Using the unnamed code at the PBEsol level, I obtained the volume per atom, minimum direct gap and density of 9 crystals that contain silver, as listed below. I did not calculate the mean atomic mass. It is fixed by the chemical formula alone.

\begin{tabular}{lrrrr}
\hline
crystal & volume per atom (Å³) & mean atomic mass (u) & minimum direct gap (eV) & density (g/cm³) \\
\hline
AgHgAsO3 (Cc) & 14.7 & 72 & 1.689 & 8.097 \\
LaTa2AgO7 (I-4m2) & 14.5 & 66 & 1.194 & 7.505 \\
SrAg2O2 (I4\_1/amd) & 16.3 & 67 & 1.511 & 6.820 \\
AgSb2 (P2\_1/c) & 28.7 & 117 & 0.559 & 6.772 \\
CaAg2O2 (I4\_1/amd) & 15.1 & 58 & 1.388 & 6.334 \\
Zn2AlAgTe4 (I-42m) & 28.9 & 97 & 1.071 & 5.575 \\
InAgS2 (Pna2\_1) & 23.9 & 72 & 0.391 & 4.990 \\
AgBF4 (Cmcm) & 13.5 & 32 & 3.125 & 3.991 \\
LiCdAgSiS4 (I-4) & 20.8 & 48 & 1.957 & 3.830 \\
\hline
\end{tabular}

I find the largest volume per atom for Zn2AlAgTe4 (28.9 Å³) and the smallest for AgBF4 (13.5 Å³). Crystals with a higher mean atomic mass mostly have a larger volume per atom as well. I note an exception in AgHgAsO3 and LiCdAgSiS4: AgHgAsO3 has the higher mean atomic mass (72 u, against 48 u for LiCdAgSiS4), while its volume per atom of 14.7 Å³ is smaller than the 20.8 Å³ of LiCdAgSiS4. The 4 crystals that contain oxygen have a mean volume per atom of 15.2 Å³. For the others the mean is 23.2 Å³.